Table entries give the mean nearest-neighbour distance, formation energy, longitudinal speed of sound and elastic constant C44 for 14 crystals of space group R-3m. These values come from PET-MAD-S 1.6 calculations carried out in UPET.

| crystal | mean nearest-neighbour distance (Å) | formation energy (eV/atom) | longitudinal speed of sound (km/s) | C44 (GPa) |
|---|---|---|---|---|
| Ti5SiN8 | 1.9484 | -1.47 | 9.3 | 82 |
| YGa4N5 | 2.1658 | -0.47 | 7.3 | 101 |
| Ta2NbW2C5 | 2.1968 | -0.34 | 5.9 | 195 |
| Zr2Ti2CN3 | 2.2066 | -1.73 | 8.6 | 184 |
| Hf2Mo2CN3 | 2.2141 | -0.94 | 6.2 | 154 |
| Zr2HfTa2N5 | 2.2328 | -1.58 | 5.8 | 171 |
| Zr3Hf2N5 | 2.2701 | -1.95 | 6.3 | 171 |
| Zr2Hf2C3N | 2.2956 | -1.35 | 6.6 | 167 |
| Ta2GeC | 2.3311 | -0.50 | 4.4 | 53 |
| Hf2GaC | 2.4309 | -0.85 | 4.8 | 73 |
| Tl2CS | 2.6129 | 0.84 | 3.6 | 29 |
| Cd2AsI | 2.8877 | -0.36 | 3.1 | 12 |
| LiSbTe2 | 3.0289 | -0.51 | 3.2 | 20 |
| Cs2Rb2PI | 3.5360 | -0.82 | 2.0 | 4 |

Crystals with a larger mean nearest-neighbour distance tend to have a lower longitudinal speed of sound. Zr2Hf2C3N and Ta2NbW2C5 run against this tendency. Zr2Hf2C3N has the larger mean nearest-neighbour distance (2.2956 Å against 2.1968 Å), yet its longitudinal speed of sound is higher (6.6 km/s against 5.9 km/s).